We take 7 crystals of space group P-4 and compare their formation energy and band gap, calculated with PBE using Quantum ESPRESSO 7.5. The mean atomic mass is not a calculated result. It follows directly from the formula.

| crystal | formation energy (eV/atom) | mean atomic mass (u) | band gap (eV) |
|---|---|---|---|
| AlGa3As4N8 | 0.1789 | 40 | 0.000 |
| NaI3O8 | -0.5699 | 44 | 3.168 |
| Si3SnO8 | -2.3670 | 28 | 3.805 |
| HfSi3O8 | -2.8683 | 33 | 4.961 |
| NaLiI6O16 | -0.5653 | 44 | 3.071 |
| AlGa3In4N8 | -0.2555 | 50 | 0.473 |
| Y4AlGa3N8 | -0.9668 | 44 | 1.948 |

A larger band gap usually comes with a lower formation energy here, with some exceptions. Take NaI3O8 and Y4AlGa3N8: the band gap is larger for NaI3O8 (3.168 eV against 1.948 eV), but the formation energy is higher (-0.5699 eV/atom against -0.9668 eV/atom).

The largest band gap belongs to HfSi3O8, at 4.961 eV, and the smallest band gap to AlGa3As4N8, at 0.000 eV. For the 4 crystals that contain oxygen, the mean band gap comes to 3.751 eV. The others average 0.807 eV.